For 11 films with (010) faces, mean nearest-neighbour distance, ionisation energy and surface energy were calculated with LDA, using CP2K. The table gives the results.

| crystal | crystal structure | film | mean nearest-neighbour distance (Å) | ionisation energy (eV) | surface energy (J/m²) |
|---|---|---|---|---|---|
| In2IBr(010) | Amm2 | 7.0 Å | 2.953 | 5.2 | 0.28 |
| Cd2HgTe2S(010) | Imm2 | 8.9 Å | 2.624 | 5.3 | 0.31 |
| SnS(010) | Pnma | 8.1 Å | 2.525 | 5.2 | 0.57 |
| GaIn2As3(010) | Imm2 | 12.6 Å | 2.504 | 4.8 | 0.67 |
| AlGa2As3(010) | Imm2 | 12.1 Å | 2.419 | 5.2 | 0.79 |
| Al2GaAs2P(010) | Imm2 | 11.9 Å | 2.372 | 5.3 | 0.96 |
| Zn3Hg2SeS4(010) | Imm2 | 7.9 Å | 2.322 | 5.4 | 0.48 |
| Al2In2BAs5(010) | Cm | 7.9 Å | 2.308 | 5.2 | 0.70 |
| Sc2InN3(010) | Immm | 6.8 Å | 2.199 | 4.4 | 1.27 |
| CdSiN2(010) | Pna2_1 | 13.3 Å | 1.833 | 6.0 | 2.12 |
| SnSiO4(010) | Cmmm | 16.1 Å | 1.828 | 7.6 | 1.54 |

2.12 J/m² for CdSiN2(010) is the highest surface energy listed. The lowest is 0.28 J/m², for In2IBr(010). Crystals with a higher surface energy mostly have a smaller mean nearest-neighbour distance.

Against the trend, GaIn2As3(010) has a higher surface energy than Zn3Hg2SeS4(010), 0.67 J/m² against 0.48 J/m², and a mean nearest-neighbour distance that is larger, 2.504 Å against 2.322 Å. The same break shows for Al2GaAs2P(010) against Al2In2BAs5(010). With the higher surface energy, 0.96 J/m² against 0.70 J/m², Al2GaAs2P(010) still has a mean nearest-neighbour distance that is larger, 2.372 Å against 2.308 Å. Mean surface energy: 0.45 J/m² for the 3 crystals that contain sulfur, 1.04 J/m² for the others.